### A table of longitudinal speed of sound and Debye temperature for crystals of space group R-3

We calculated the longitudinal speed of sound and Debye temperature of 10 crystals of space group R-3 with SevenNet-0, using SevenNet 0.13.0, and collected the results in the table below.

```
crystal     longitudinal speed of sound (km/s)  elastic Debye temperature (K)
Zr3Nb3Hg2                                 3.73                            171
HfZnO3                                    4.94                            296
Ba8ZrHfO12                                4.49                            302
SiSnPb2O6                                 5.28                            367
In2O3                                     5.30                            383
ZrNiO3                                    6.16                            466
AlInO3                                    6.91                            543
YAlO3                                     7.34                            552
YSc2AlO6                                  7.69                            618
ScAl3O6                                   9.52                            820
```

Ordering the crystals by rising longitudinal speed of sound puts them roughly in order of rising Debye temperature too. Compare HfZnO3 and Ba8ZrHfO12. The longitudinal speed of sound is 4.94 km/s for HfZnO3 and 4.49 km/s for Ba8ZrHfO12, so HfZnO3 has the higher longitudinal speed of sound. Still, its Debye temperature of 296 K is lower than the 302 K of Ba8ZrHfO12.

Some of these crystals exist only on paper. Whether the others can all be made is not something these calculations show.